## Table of volume per atom and density: crystals that contain barium

Below are the volume per atom and density of 11 crystals that contain barium, as calculated using PET-OMat-S in UPET. The mean atomic mass is not a calculated result: it follows directly from the chemical formula.

```
crystal     structure  volume per atom (Å³)  mean atomic mass (u)  density (g/cm³)
BaPbO3            R3m                16.480                  78.5            7.910
Ba2ZrHfO6       Fm-3m                15.008                  64.0            7.085
BaSrFeBiO6      F-43m                14.333                  58.6            6.787
Ba2ZrGeO6       Fm-3m                13.665                  53.5            6.495
Ba2FeMoO6       Fm-3m                13.943                  52.2            6.222
Ba2ZnBiSb        Ima2                37.921                 134.2            5.875
BaScGa8          C2/m                21.034                  74.0            5.842
Ba2SrTi3O9     P4/mmm                12.834                  43.3            5.606
BaSb2O6         P-31m                16.410                  53.0            5.361
BaGa2          P6/mmm                29.468                  92.3            5.199
BaMoO4         I4_1/a                17.419                  49.5            4.723
```

The volume per atom ranges from 12.834 Å³ for Ba2SrTi3O9 to 37.921 Å³ for Ba2ZnBiSb. A higher mean atomic mass tends to go with a larger volume per atom, although not in every case.

This does not hold for every pair. BaSrFeBiO6 has the higher mean atomic mass (58.6 u against 49.5 u for BaMoO4), yet its volume per atom is smaller: 14.333 Å³ against 17.419 Å³. Averaged over the 8 crystals that contain oxygen, the volume per atom is 15.011 Å³. For the others the mean is 29.474 Å³.